## Results for crystals of space group P4/mmm: density of states near the Fermi level, volume per atom and density

This table contains density of states near the Fermi level, volume per atom and density of 20 crystals of space group P4/mmm. The values come from mBEEF calculations run in VASP 6.6.1.

```
crystal    DOS within 0.2 eV of the Fermi level (states/eV per atom)  volume per atom (Å³)  density (g/cm³)
ZrGa5Co                                                        0.357                  15.8              7.5
NbVMo2                                                         0.650                  15.3              9.1
Ti3NbMo4                                                       1.350                  15.7              8.2
Al3NiAg2                                                       0.194                  14.4              6.8
Hf3TiN4                                                        0.344                  10.9             12.1
Ti2AlRu3                                                       0.388                  13.9              8.5
LuGa5Co                                                        0.271                  16.3              8.5
YGa5Co                                                         0.267                  16.8              7.0
AlRu3Mo2                                                       0.847                  13.9             10.4
NbAl3Mo4                                                       0.618                  15.5              7.5
Al4Ni3Rh                                                       0.482                  12.0              6.7
AlRu3W2                                                        0.761                  13.9             13.8
Hf3TaN4                                                        0.281                  11.1             14.5
BaCaTa2O6                                                      0.240                  13.2              8.0
Ta3NbMo4                                                       0.610                  16.2             13.1
LaYTi2O6                                                       0.444                  11.8              5.9
Al3NiRh2                                                       0.384                  12.6              7.6
Al3NiRu2                                                       0.486                  12.7              7.5
TaAu3                                                          0.505                  16.9             19.0
ZrHf3N4                                                        0.287                  11.4             12.4
```

Within this set, density does not follow density of states near the Fermi level in any clear way. Separating the 5 crystals that contain molybdenum from the others gives mean densities of states near the Fermi level of 0.815 states/eV per atom and 0.379 states/eV per atom, respectively.